**Formation energy, Fermi velocity and volume per atom across a set of crystals that contain gold**

The table below lists the formation energy, Fermi velocity and volume per atom of 11 crystals that contain gold. All values were calculated with PBEsol in GPAW.

| crystal | formation energy (eV/atom) | mean Fermi velocity (×10⁵ m/s) | volume per atom (Å³) |
|---|---|---|---|
| AuSn (P4/mmm) | -0.070 | 12.0 | 21.191 |
| InAu2Sn (P4/mmm) | -0.085 | 11.2 | 20.665 |
| AuBi3 (P4/mmm) | 0.147 | 10.8 | 30.074 |
| Ag2AuSn (P-6m2) | 0.147 | 9.6 | 21.089 |
| MgAgAuSn (F-43m) | -0.241 | 8.8 | 18.972 |
| TlAuAs2 (P4/mmm) | 0.184 | 8.1 | 22.192 |
| CuAgAuBi (P3m1) | 0.262 | 7.7 | 19.213 |
| CuAuPdSn (P3m1) | -0.011 | 7.1 | 18.333 |
| AuBiTe2 (R3m) | 0.002 | 6.7 | 27.966 |
| AuPt3 (Cu3Au type) | 0.066 | 4.0 | 15.575 |
| AlAuSe2 (R3m) | -0.322 | 3.5 | 24.965 |

In this table, there is no clear relation between the Fermi velocity and the volume per atom.